**Results for crystals that contain lead: density of states at the Fermi level and formation energy**

The table lists the density of states at the Fermi level and formation energy of 8 crystals that contain lead, calculated with PBE in GPAW 26.7.0.

| crystal | structure | DOS at the Fermi level (states/eV per atom) | formation energy (eV/atom) |
|---|---|---|---|
| MoPb2 | I4/mmm | 0.7 | 0.6217 |
| Si2Ge3Pb2C | Fmm2 | 0.3 | 0.4195 |
| Ge5Pb3 | Cm | 0.2 | 0.2230 |
| Na2In3Sn2Pb | Pmmm | 0.5 | −0.0992 |
| Li2In3Sn2Pb | Pmmm | 0.4 | −0.1394 |
| CdHgSn2PbS5 | I4mm | 0.2 | −0.3715 |
| ZnCdSn2PbS5 | I4mm | 0.0 | −0.4422 |
| MgCdSn2PbS5 | I4mm | 0.0 | −0.6205 |

On the whole, the formation energy and the density of states at the Fermi level rose together: crystals whose formation energy was higher mostly also had a higher density of states at the Fermi level. For Si2Ge3Pb2C and Na2In3Sn2Pb, the relation was reversed: Si2Ge3Pb2C had the higher formation energy (0.4195 eV/atom, compared with −0.0992 eV/atom), yet its density of states at the Fermi level (0.3 states/eV per atom) was lower than that of Na2In3Sn2Pb (0.5 states/eV per atom). A mean density of states at the Fermi level of 0.1 states/eV per atom was found for the 3 crystals that contain sulfur, against 0.4 states/eV per atom for the others.

Not all of the crystals considered here are known to be accessible in practice, since some exist only on paper, and calculations of this kind do not settle the question.